Formation energy, elastic constant C33, bulk modulus and Poisson's ratio calculated for crystals that contain oxygen

The formation energy, elastic constant C33, bulk modulus and Poisson's ratio shown here were obtained from SevenNet-0 calculations in SevenNet for 14 crystals that contain oxygen.

```
crystal     structure  formation energy (eV/atom)  C33 (GPa)  bulk modulus (GPa)  Poisson's ratio
TlAgO2           R-3m                       -0.52      200.3                  82            0.411
Tl2O3            R-3c                       -0.68      119.9                 107            0.372
CsRbCl2O6         R3m                       -0.79       11.6                  13            0.327
MgZnCd2O4       P-4m2                       -1.53      129.6                 108            0.378
Sr4P2O         I4/mmm                       -1.55       98.7                  50            0.278
YAgSO             R3m                       -1.72       71.2                  73            0.385
Li3AsO4        I4/mmm                       -1.72       99.6                  90            0.177
Na8HfO6           R-3                       -1.75       76.9                  61            0.306
SnSiO4       I4_1/amd                       -2.12      419.6                 194            0.301
ScAlSnPbO6         R3                       -2.29      199.8                 134            0.311
MgHfZnSnO6         R3                       -2.39      231.0                 161            0.302
Ba2TiRuO6      P4/mmm                       -2.46      244.8                 150            0.286
Mg4SiGeO8        P3m1                       -2.55      304.8                 106            0.278
KYHf2O6        P4/mmm                       -3.23      362.2                 170            0.292
```

I found that a higher bulk modulus usually went together with a higher elastic constant C33. This did not hold for Tl2O3 and TlAgO2. The bulk modulus of Tl2O3 was higher, 107 GPa against 82 GPa, yet its elastic constant C33 was lower, 119.9 GPa against 200.3 GPa. ScAlSnPbO6 and Mg4SiGeO8 likewise went against the tendency. In our results ScAlSnPbO6 showed the higher bulk modulus (134 GPa versus 106 GPa) together with a lower elastic constant C33 (199.8 GPa versus 304.8 GPa). For the 3 crystals that contain tin, the mean elastic constant C33 came to 283.5 GPa, compared with 156.3 GPa for all the others. Of all the crystals in the table, SnSiO4 had the highest elastic constant C33 (419.6 GPa), and CsRbCl2O6 had the lowest elastic constant C33 (11.6 GPa). With a bulk modulus of 107 GPa, Tl2O3 was almost level with Mg4SiGeO8, which had 106 GPa. The elastic constant C33 of the two, however, was 119.9 GPa and 304.8 GPa, a clear difference.